# Table: distance to the site's neighbours, change in volume per atom and substitution energy for point defects in crystals that contain cadmium

Below are the distance to the site's neighbours, change in volume per atom and substitution energy of 13 point defects in crystals that contain cadmium. None of these numbers comes from experiment. They were all calculated in VASP 6.6.1 at the PBEsol level.

```
crystal      crystal structure                                                             defect  mean distance to neighbours (Å)  change in volume (%)  substitution energy (eV)
CdSnP2                     R3m                                         Sb-doped, cell of 28 atoms                             2.64                 2.104                     1.073
Cd2Hg4Te3S3               P3m1                                         Bi-doped, cell of 36 atoms                             2.81                 2.004                     1.857
Cd3TeSeS                  P3m1                                          I-doped, cell of 24 atoms                             2.99                 1.708                     0.138
CdPt3               Cu3Au type                                         Pb-doped, cell of 32 atoms                             2.85                 0.878                     0.391
CdPbTe2                   R-3m                                         Br-doped, cell of 28 atoms                             3.22                 0.546                    −0.862
ZnCd5Te5Se                P3m1                                         Br-doped, cell of 36 atoms                             2.86                 0.448                     0.283
Cd4TeS3                   P3m1                                         As-doped, cell of 32 atoms                             2.54                 0.259                     1.735
ZnCdTe2                   P3m1                                         Al-doped, cell of 32 atoms                             2.67                −0.141                     0.893
Cd4TeSeS2                 P3m1                                         Ga-doped, cell of 32 atoms                             2.46                −0.321                     0.610
CdTe                      Imm2  Sb-doped, +1% biaxial strain in the (110) plane, cell of 32 atoms                             2.74                −0.389                     1.481
CdHgS2                     R3m                                         Ga-doped, cell of 28 atoms                             2.32                −0.460                     0.240
Mg4ZnCdO6                P-3m1                                         Li-doped, cell of 48 atoms                             2.17                −0.556                     0.418
MgZn2CdS4                 P3m1                                         Ag-doped, cell of 32 atoms                             2.44                −0.908                     1.713
```

For Br-doped CdPbTe2 the distance to the site's neighbours is 3.22 Å. No crystal in the table goes above that. For Li-doped Mg4ZnCdO6 it is 2.17 Å, and none goes below. A rough rule holds in this set. A larger distance to the site's neighbours tends to come with a larger change in volume per atom. Treat it as a tendency only. Here is a case that breaks the rule. Br-doped ZnCd5Te5Se has a distance to the site's neighbours of 2.86 Å, Sb-doped CdSnP2 one of 2.64 Å. So the distance to the site's neighbours is larger for Br-doped ZnCd5Te5Se. Its change in volume per atom is 0.448 %, though, and that is smaller than 2.104 % for Sb-doped CdSnP2. Look at one pair: Sb-doped CdSnP2 and Al-doped ZnCdTe2. The distance to the site's neighbours hardly differs (2.64 Å, 2.67 Å). The change in volume per atom differs a good deal (2.104 %, −0.141 %).

Each defect is neutral. The energy counts atoms as taken from or given to the pure elements.